Band gap and volume per atom of crystals of space group R3m that contain sulfur

I calculated the band gap and volume per atom of 10 crystals of space group R3m that contain sulfur with PBE in VASP, and the table below lists the results.

| crystal | band gap (eV) | volume per atom (Å³) |
|---|---|---|
| AgBS2 | 0.55 | 16.7 |
| Cu5Se2S3 | 0.00 | 18.9 |
| KBS2 | 0.34 | 20.4 |
| CuSbS2 | 0.00 | 22.7 |
| Zr4SeS7 | 0.38 | 24.3 |
| Mn2TeS | 0.00 | 26.5 |
| Cd7SeS6 | 0.67 | 26.6 |
| Cd6PbS7 | 1.09 | 27.3 |
| ZnPb4Se4S4 | 0.00 | 28.3 |
| Pb7Se3S4 | 0.45 | 28.3 |

I find no clear relation between the volume per atom and the band gap in this table. Similar volume per atom, different band gap: Mn2TeS has 26.5 Å³ and 0.00 eV, Cd7SeS6 has 26.6 Å³ and 0.67 eV.